### A table of films that contain boron with their mean nearest-neighbour distance and surface energy

Calculations with PET-MAD-S 1.6 in UPET give the mean nearest-neighbour distance and surface energy for the 8 films that contain boron in the table below.

```
crystal,crystal structure,film,mean nearest-neighbour distance (Å),surface energy (J/m²)
GaAg2BS4(100),I-4,5.5 Å,2.0937,0.56
Al2B3As5(100),C2,4.1 Å,2.1110,1.16
AlB2N3(11-20),P3m1,8.2 Å,1.5610,1.23
BAs(110),zinc blende,15.3 Å,2.0479,1.61
LaB5C(110),P4mm,5.9 Å,1.8146,2.28
MgB2(11-20),P6/mmm,6.2 Å,1.8884,2.48
ScNbB2(100),Pmn2_1,6.3 Å,2.0563,2.92
Nb2BP(11-20),P6_3/mmc,6.7 Å,2.2853,3.00
```

Knowing the surface energy of a crystal in this table tells us little about its mean nearest-neighbour distance. The surface energy ranges from 0.56 J/m² for GaAg2BS4(100) up to 3.00 J/m² for Nb2BP(11-20).